The table lists 7 point defects in crystals that contain indium together with their maximum atomic spin moment and gap between filled and empty levels, calculated with r2SCAN0 in VASP. The geometries on which these values rest were obtained by relaxation with PBEsol.

```
crystal     crystal structure                                                                                       defect  max. spin moment of an atom (μB)  gap between filled and empty levels (eV)
Al2In2PN3                  Pm  In vacancy (next to 2 N and 2 P), −2.4% biaxial strain in the (001) plane, cell of 31 atoms                               0.6                                       2.1
ZnIn2Te4                  I-4                                                   In vacancy (site 2 of 2), cell of 34 atoms                               0.3                                       1.9
In6SbAs2P3               P31m                                                                    O-doped, cell of 36 atoms                               0.1                                       0.6
In4Sb3As                P-43m                                                                 As vacancy, cell of 31 atoms                               0.0                                       0.6
Cs2LiInCl4               P4mm                                                                    S-doped, cell of 32 atoms                               0.5                                       2.8
InAlSb2                  P3m1                                  In-on-Sb antisite (next to 1 Al and 3 In), cell of 36 atoms                               0.3                                       1.2
InAlN2                   P3m1                                                   Al vacancy (site 1 of 2), cell of 31 atoms                               0.6                                       1.5
```

Of the crystals listed, 3 contain antimony. Their mean maximum atomic spin moment is 0.1 μB, while that of the others is 0.5 μB. Crystals with a larger maximum atomic spin moment tend to have a larger gap between filled and empty levels as well. The tendency does not hold for the Al vacancy in InAlN2 and S-doped Cs2LiInCl4. With a maximum atomic spin moment of 0.6 μB, the Al vacancy in InAlN2 exceeds S-doped Cs2LiInCl4 (0.5 μB), but the gap between filled and empty levels of the Al vacancy in InAlN2, 1.5 eV, is smaller than that of S-doped Cs2LiInCl4, 2.8 eV.